This entry covers 10 crystals of space group Pm-3m that contain oxygen. Their density and mean nearest-neighbour distance come from r2SCAN calculations run in the unnamed plane-wave code. The mean atomic mass in the table is not a calculated result. It follows directly from the formula.

```
crystal  mean atomic mass (u)  density (g/cm³)  mean nearest-neighbour distance (Å)
Ba3MgO                   90.5             4.29                                 3.03
La3InO                  109.5             6.91                                 2.75
La3AlO                   91.9             5.97                                 2.73
La3GaO                  100.5             6.64                                 2.71
Y3InO                    79.5             6.08                                 2.58
Ca3GeO                   41.8             3.33                                 2.55
Sr3MgO4                  43.9             4.65                                 2.50
Hf4O                    146.0            13.36                                 2.43
SrCd3O4                  61.1             7.24                                 2.41
Ca3NbO4                  34.6             4.53                                 2.33
```

The mean atomic mass mostly rises along with the density. It does not hold for SrCd3O4 and La3AlO. Here the crystal with the higher density, SrCd3O4 (7.24 g/cm³ against 5.97 g/cm³), is also the one whose mean atomic mass is lower (61.1 u against 91.9 u). Compared with SrCd3O4, La3AlO has heavier atoms, yet it is less dense. That is because each of its atoms has more space, 25.584 Å³ against 14.018 Å³. Density is mean atomic mass over volume per atom, and here the volume term wins. In the series La3AlO 5.97 g/cm³, La3GaO 6.64 g/cm³, La3InO 6.91 g/cm³, only one element changes, moving down its group, and the density goes up at every step.